**Summary of electron affinity, band gap and ionisation energy for films with (100) faces**

The table lists the electron affinity, band gap and ionisation energy of 15 films with (100) faces, calculated with WC in SIESTA 5.4.2. Prior to these calculations, the structures had been relaxed with PBEsol.

| crystal | crystal structure | film | electron affinity (eV) | band gap (eV) | ionisation energy (eV) |
|---|---|---|---|---|---|
| Ca4As2O(100) | I4/mmm | 9.0 Å | 1.50 | 1.106 | 2.6 |
| BaCdAsF(100) | P4/nmm | 10.9 Å | 2.47 | 0.976 | 3.4 |
| TaCrO4(100) | Pmn2_1 | 6.1 Å | 4.69 | 0.401 | 5.1 |
| BiSbSe3(100) | Pnma | 11.6 Å | 4.31 | 0.951 | 5.3 |
| Y10S2O13(100) | – | 11 Å, S at the surface | 3.13 | 2.173 | 5.3 |
| AlB2N3(100) | I-4m2 | 8.1 Å | 3.95 | 1.492 | 5.4 |
| ZnO(100) | P4_2/mnm | 8.3 Å | 4.09 | 1.390 | 5.5 |
| Al5As3P2(100) | I-4m2 | 4.0 Å | 3.61 | 1.962 | 5.6 |
| HfTiO4(100) | C2/m | 5.0 Å | 3.38 | 2.303 | 5.7 |
| LiSiNO(100) | Pca2_1 | 5.2 Å | 2.37 | 3.551 | 5.9 |
| MgZn2O3(100) | Cmc2_1 | 4.9 Å | 3.86 | 2.460 | 6.3 |
| MgSiO3(100) | C2/m | 15.5 Å | 3.38 | 3.172 | 6.5 |
| AlInO3(100) | C2/m | 18.9 Å | 4.28 | 2.443 | 6.7 |
| Al2O3(100) | C2/m | 11.5 Å | 2.77 | 4.295 | 7.1 |
| Mg3Br4F2(100) | I4/mmm | 11.6 Å | 3.53 | 3.587 | 7.1 |

Averaged over the 3 crystals that contain arsenic, the ionisation energy is 3.9 eV. For the remaining crystals the average is 6.0 eV. On the whole, the ionisation energy is higher where the band gap is larger, although the tendency is not strict. One departure from this is found for LiSiNO(100) compared with AlInO3(100). The band gap is larger for LiSiNO(100) (3.551 eV against 2.443 eV), but the ionisation energy is lower (5.9 eV against 6.7 eV).